Calculated band gaps of crystals that contain bromine

The table below lists the band gaps of 8 crystals that contain bromine, calculated with PBEsol+D3(BJ) in GPAW. All structures were first relaxed with PBE+D3(BJ) and then used unchanged in the calculations. Unlike the other columns, the mean atomic mass requires no calculation, as it is fixed by the formula.

```
crystal,structure,mean atomic mass (u),band gap (eV)
Hg2AsBr,R3m,139,0.00
HgPBr,Cm,104,0.00
Zn2SbBr,R3m,83,0.00
AlAuBr2Cl2,Cm,76,1.25
AlCuBr2Cl2,Cm,54,1.50
Au2BrCl,I4_1md,127,1.73
RbNaBr2O8,R3m,33,2.31
RbKBr2O8,R3m,34,2.89
```

The mean atomic mass and the band gap broadly move in opposite directions: crystals with a higher mean atomic mass mostly show a smaller band gap. The tendency does not hold for Au2BrCl and Zn2SbBr. The mean atomic mass is 127 u for Au2BrCl and 83 u for Zn2SbBr, while the band gap is 1.73 eV and 0.00 eV respectively, so the band gap of Au2BrCl is larger.